## Calculated band gap and volume per atom for crystals of space group R3 that contain nitrogen

The table lists 8 crystals of space group R3 that contain nitrogen together with their band gap and volume per atom. All values were calculated with PBEsol in the unnamed code. Not every crystal in this list is known to be makeable. Calculations like these do not settle that question, and some of the crystals exist only on paper.

| crystal | band gap (eV) | volume per atom (Å³) |
|---|---|---|
| Ga5InN6 | 1.3 | 12.0 |
| CrW3Mo2N6 | 0.0 | 9.6 |
| SiBPN4 | 4.1 | 11.8 |
| ZrHf3W2N6 | 0.0 | 11.1 |
| ZrHf3Mo2N6 | 0.0 | 11.1 |
| ZrHf3WMoN6 | 0.0 | 11.1 |
| TaWMoN3 | 0.0 | 10.2 |
| CrWN2 | 0.0 | 9.0 |

For most crystals here, the volume per atom and the band gap change in the same direction. A larger volume per atom usually comes with a larger band gap. Ga5InN6 and SiBPN4 go against this tendency. Ga5InN6 has the larger volume per atom of the two (12.0 Å³ and 11.8 Å³), but its band gap of 1.3 eV is smaller than that of SiBPN4, which is 4.1 eV. Ga5InN6 has the largest volume per atom in the table, 12.0 Å³. At the other end, CrWN2 has the smallest volume per atom, 9.0 Å³. It helps to look at a subset. Among the crystals, 5 contain tungsten. Their mean volume per atom is 10.2 Å³, against 11.6 Å³ for the remaining ones.